Calculated values of the band gap and net spin moment per atom are reported here for 6 films with (11-20) faces. All calculations were carried out in VASP at the HSE06 level. The crystal structures had been relaxed with PBEsol before these calculations were made.

\begin{tabular}{lrrrr}
\hline
crystal & crystal structure & film & band gap (eV) & net moment per atom (μB) \\
\hline
CrTe(11-20) & NiAs type & 6.1 Å & 0.0 & 2.00 \\
CsTmS2(11-20) & R-3m & 4.0 Å & 3.5 & 0.50 \\
Cr2SbTe(11-20) & P-6m2 & 4.0 Å & 0.0 & 1.75 \\
Cs2TiPCl(11-20) & P-6m2 & 6.4 Å & 1.4 & 0.13 \\
MnHgTeSe(11-20) & P3m1 & 8.8 Å & 1.3 & 1.25 \\
MnCdTe2(11-20) & P3m1 & 6.8 Å & 2.1 & 1.25 \\
\hline
\end{tabular}

Of all entries, CrTe(11-20) has the largest net spin moment per atom, at 2.00 μB, while Cs2TiPCl(11-20) has the smallest, at 0.13 μB. Where the net spin moment per atom is larger, the band gap is mostly smaller. An exception is found in CsTmS2(11-20) and Cs2TiPCl(11-20): the net spin moment per atom of CsTmS2(11-20) is larger (0.50 μB against 0.13 μB), yet its band gap is larger (3.5 eV against 1.4 eV).